Calculated outward shift of the neighbours, defect formation energy and maximum shift of a host atom are given below for 17 point defects in crystals that contain zinc. All values were obtained with PBEsol using the unnamed code.

| crystal | crystal structure | defect | mean outward shift of neighbours (Å) | defect formation energy (eV) | max. shift of a host atom (Å) |
|---|---|---|---|---|---|
| MgZn6Te2Se5 | R3m | Zn vacancy (site 2 of 6), cell of 41 atoms | -0.280 | 1.58 | 0.286 |
| Mg2ZnO3 | P-3m1 | O vacancy (next to 3 Mg and 3 Zn), cell of 23 atoms | -0.040 | 5.28 | 0.138 |
| Th3LaZn2 | Fmm2 | La vacancy, cell of 23 atoms | -0.040 | 2.51 | 0.350 |
| Mg3Zn2O5 | R-3m | Mg vacancy (site 1 of 2), cell of 39 atoms | 0.135 | 7.59 | 0.173 |
| MgZnO2 | R-3m | Zn vacancy, −1.5% biaxial strain in the (0001) plane, cell of 27 atoms | 0.125 | 4.92 | 0.130 |
| ZnGa2S4 | I-4 | Ga vacancy (site 2 of 2), cell of 34 atoms | -0.073 | 5.47 | 0.077 |
| Zn2SeS | R3m | Zn vacancy (next to 1 S and 3 Se), cell of 27 atoms | -0.177 | 3.30 | 0.217 |
| InGaZnO4 | Imma | Zn-on-In antisite, cell of 28 atoms | -0.073 | 1.88 | 0.080 |
| Zn5Te2S3 | C2 | Zn vacancy (site 3 of 3), cell of 39 atoms | -0.259 | 2.50 | 0.570 |
| MgZn6Te7 | R3m | Zn vacancy (site 2 of 6), cell of 41 atoms | -0.196 | 2.31 | 0.346 |
| Mg3ZnO4 | Pm-3m | Zn-on-Mg antisite, cell of 32 atoms | 0.020 | 2.82 | 0.024 |
| ZnIn2Se4 | I-4 | Zn vacancy, −1% biaxial strain in the (001) plane, cell of 34 atoms | -0.246 | 3.20 | 0.258 |
| ZnCd3S4 | P-42m | Cd vacancy (site 2 of 2), −0.5% biaxial strain in the (001) plane, cell of 31 atoms | -0.143 | 3.91 | 0.165 |
| Zn3Te2Se | I-4m2 | Se vacancy, cell of 29 atoms | 0.032 | 3.34 | 0.770 |
| ScZnAlO4 | R3m | Al vacancy, cell of 27 atoms | 0.260 | 11.41 | 0.850 |
| Zn4SiSnO8 | I-4 | O vacancy (next to 1 Si), cell of 27 atoms | -0.001 | 4.99 | 0.804 |
| ZnS | P6_3mc | S vacancy (site 1 of 2), cell of 31 atoms | -0.214 | 2.11 | 0.547 |

The largest maximum shift of a host atom here belongs to the Al vacancy in ScZnAlO4 (0.850 Å), and the smallest to the Zn-on-Mg antisite in Mg3ZnO4 (0.024 Å). Within this set, the maximum shift of a host atom and the outward shift of the neighbours vary largely independently of each other. Among the 6 crystals that contain magnesium, the maximum shift of a host atom averages 0.183 Å. Among the remaining crystals it averages 0.426 Å. Only neutral defects are considered, and the pure elements serve as the source and sink of atoms for their energies.